Data for point defects in crystals that contain cobalt: density of states near the Fermi level and maximum atomic spin moment

Values of density of states near the Fermi level and maximum atomic spin moment are given for 7 point defects in crystals that contain cobalt. They were obtained from r2SCAN+rVV10 calculations run in the unnamed code. Crystal structures were relaxed beforehand with PBEsol.

| crystal | crystal structure | defect | DOS within 0.4 eV of the Fermi level (states/eV per atom) | max. spin moment of an atom (μB) |
|---|---|---|---|---|
| Co3Ag3Sb2 | P4mm | Ag vacancy (next to 6 Ag, 2 Co and 4 Sb), cell of 31 atoms | 0.548 | 2.1 |
| CoNiPd | P3m1 | Pd vacancy, cell of 26 atoms | 1.015 | 2.1 |
| FeCo2Pt | Pmmm | Co-on-Pt antisite, cell of 32 atoms | 0.869 | 3.0 |
| Co3Sn2S2 | R-3m | S-on-Co antisite, cell of 28 atoms | 0.325 | 0.7 |
| ZrTiCoSi2 | I-4m2 | 20% Ta | 0.561 | 1.3 |
| Fe2Co3Ni3 | P-4m2 | Mo-doped, cell of 32 atoms | 0.661 | 3.1 |
| HfCoNiSi2 | I-4m2 | Cu-doped, cell of 25 atoms | 0.484 | 0.8 |

The density of states near the Fermi level ranges from 0.325 states/eV per atom for the S-on-Co antisite in Co3Sn2S2 to 1.015 states/eV per atom for the Pd vacancy in CoNiPd. The table shows a broad positive relation between density of states near the Fermi level and maximum atomic spin moment: a higher density of states near the Fermi level usually accompanies a larger maximum atomic spin moment. Counter to this, the Pd vacancy in CoNiPd combines a higher density of states near the Fermi level than Mo-doped Fe2Co3Ni3 (1.015 states/eV per atom against 0.661 states/eV per atom) with a smaller maximum atomic spin moment (2.1 μB against 3.1 μB).